Here 12 point defects in crystals that contain silicon are set side by side by their distance to the site's neighbours and maximum gap near the Fermi level. Every value was computed with r2SCAN+rVV10 using the unnamed plane-wave code.

| crystal | crystal structure | defect | mean distance to neighbours (Å) | max. gap near the Fermi level (eV) |
|---|---|---|---|---|
| SiO2 | I-42d | Ga-doped, cell of 48 atoms | 1.813 | 6.1 |
| Ca2SiO4 | I4/mmm | S-doped, cell of 35 atoms | 2.153 | 4.2 |
| SiN2 | Pa-3 | Rh-doped, cell of 48 atoms | 1.993 | 3.6 |
| HfSiO4 | I4_1/amd | V-doped, cell of 48 atoms | 1.754 | 3.0 |
| ZrSiO4 | I4_1/a | Sb-doped, cell of 48 atoms | 1.955 | 2.7 |
| Mg2SiO4 | P-3m1 | Sb-doped, cell of 42 atoms | 1.989 | 2.6 |
| Si3N4 | P6_3/m | 8.33% Nb | 1.965 | 2.2 |
| SiS2 | CdI2 type | Br-doped, cell of 54 atoms | 2.627 | 1.6 |
| CdSiP2 | I-42d | Se-doped, cell of 40 atoms | 2.655 | 1.4 |
| Cd2Si2As3P | C2 | Se-doped, cell of 32 atoms | 2.590 | 1.1 |
| Si2Ge3Sn | Cm | P-doped, cell of 36 atoms | 2.376 | 0.3 |
| RuSi | P2_13 | 3.12% Fe | 2.643 | 0.3 |

The largest distance to the site's neighbours in the table belongs to Se-doped CdSiP2, at 2.655 Å, while V-doped HfSiO4 sits at the other end with 1.754 Å. Broadly speaking, a larger distance to the site's neighbours goes hand in hand with a smaller maximum gap near the Fermi level in this table. Not every crystal follows suit. Although S-doped Ca2SiO4 exceeds Sb-doped ZrSiO4 in distance to the site's neighbours, with 2.153 Å against 1.955 Å, its maximum gap near the Fermi level of 4.2 eV is larger than that of Sb-doped ZrSiO4, which is 2.7 eV.